## Results for crystals of three elements: minimum direct gap and effective electron mass

For 7 crystals of three elements, the table lists minimum direct gap and effective electron mass. These are calculated values, obtained with PBEsol in FLEUR MaX-R8.1. Bear in mind that the structures were relaxed with a different method, PBE, before these runs. The mean atomic masses come straight from the chemical formulae rather than from the calculations.

```
crystal                    minimum direct gap (eV)  electron mass (mₑ)  mean atomic mass (u)
CuScO2 (P3m1)                                1.292                0.47                    35
Al3InO6 (R3)                                 3.500                0.34                    29
Ca3In2N4 (C2/c)                              0.790                0.15                    45
CsCdF3 (cubic perovskite)                    4.009                0.40                    60
Cu2GeO2 (C2/c)                               1.455                0.53                    46
AlAuO2 (R-3m)                                1.861                0.53                    64
LuTlO2 (R-3m)                                1.404                0.61                   103
```

There is a general tendency for the mean atomic mass to be higher where the effective electron mass is larger. Take CuScO2 and Ca3In2N4, which do not fit: the effective electron mass of CuScO2 is larger (0.47 mₑ, against 0.15 mₑ for Ca3In2N4), whilst its mean atomic mass is lower (35 u, against 45 u). LuTlO2 has the largest effective electron mass in the table, at 0.61 mₑ, and Ca3In2N4 the smallest, at 0.15 mₑ.